Below are the distance to the site's neighbours and change in volume per atom of 7 point defects in crystals that contain silicon. Each value was computed with r2SCAN+rVV10 in VASP 6.6.1.

| crystal | crystal structure | defect | mean distance to neighbours (Å) | change in volume (%) |
|---|---|---|---|---|
| WSi2 | P6_222 | 16.7% Sn | 2.7162 | 7.879 |
| TaWSi4 | C2/m | Zr-doped, cell of 36 atoms | 2.7065 | 1.107 |
| NbW2MoSi8 | Cmmm | 12.5% Ga | 2.6638 | 1.671 |
| W3Si4Ge2 | I4/mmm | 25% Al | 2.6622 | -0.057 |
| Si3Ge4Sn | P-43m | Al-doped, cell of 32 atoms | 2.4356 | -1.210 |
| SiSe2 | Ibam | Fe-doped, cell of 36 atoms | 2.3382 | -0.756 |
| HfSiO4 | I4_1/amd | In-doped, cell of 36 atoms | 2.2531 | 1.096 |

There is a general tendency for the distance to the site's neighbours to be larger where the change in volume per atom is larger. The tendency does not hold for In-doped HfSiO4 and Al-doped Si3Ge4Sn. The change in volume per atom of In-doped HfSiO4, 1.096 %, is larger than that of Al-doped Si3Ge4Sn, -1.210 %, but its distance to the site's neighbours, 2.2531 Å, is smaller than the 2.4356 Å of Al-doped Si3Ge4Sn. Averaged over the 4 crystals that contain tungsten, the change in volume per atom is 2.650 %, compared with -0.290 % for the rest.